Table of Debye temperature and minimum optical phonon frequency for crystals that contain gallium

The table lists the Debye temperature and minimum optical phonon frequency of 11 crystals that contain gallium, all calculated with MACE-MPA-0 in MACE.

| crystal | structure | elastic Debye temperature (K) | min. optical phonon at Γ (cm⁻¹) |
|---|---|---|---|
| LiGa2Cd | P2/m | 124.99 | 39.3 |
| RbGaTe2 | P6_3/mmc | 168.60 | 25.1 |
| Al2Ga3InSb6 | Cm | 173.80 | 38.1 |
| Zn2GaAgTe4 | I-42m | 186.52 | 40.4 |
| Ga3CuAs2Se2 | P-4m2 | 273.35 | 54.5 |
| Ga8As4P3N | R3m | 333.73 | 68.5 |
| Ga4InP5 | R3m | 362.82 | 48.6 |
| ScAlGa2O6 | P-6m2 | 525.54 | 77.2 |
| YSc2Ga2N5 | R-3m | 564.08 | 71.3 |
| ScGaSi2O7 | C2 | 627.68 | 142.0 |
| AlGa5N6 | R3 | 629.81 | 141.3 |

No crystal in the table had a minimum optical phonon frequency above that of ScGaSi2O7, which was 142.0 cm⁻¹, or below that of RbGaTe2, which was 25.1 cm⁻¹. The minimum optical phonon frequency tended to follow the Debye temperature. Crystals whose Debye temperature was higher generally showed a higher minimum optical phonon frequency. RbGaTe2 and LiGa2Cd went against this. With a Debye temperature of 168.60 K, RbGaTe2 exceeded LiGa2Cd, at 124.99 K, yet the minimum optical phonon frequency of RbGaTe2 was 25.1 cm⁻¹ and thus lower than the 39.3 cm⁻¹ of LiGa2Cd. Of the crystals in the table, 3 contain scandium. Their minimum optical phonon frequency averaged 96.8 cm⁻¹, whereas the others averaged 57.0 cm⁻¹.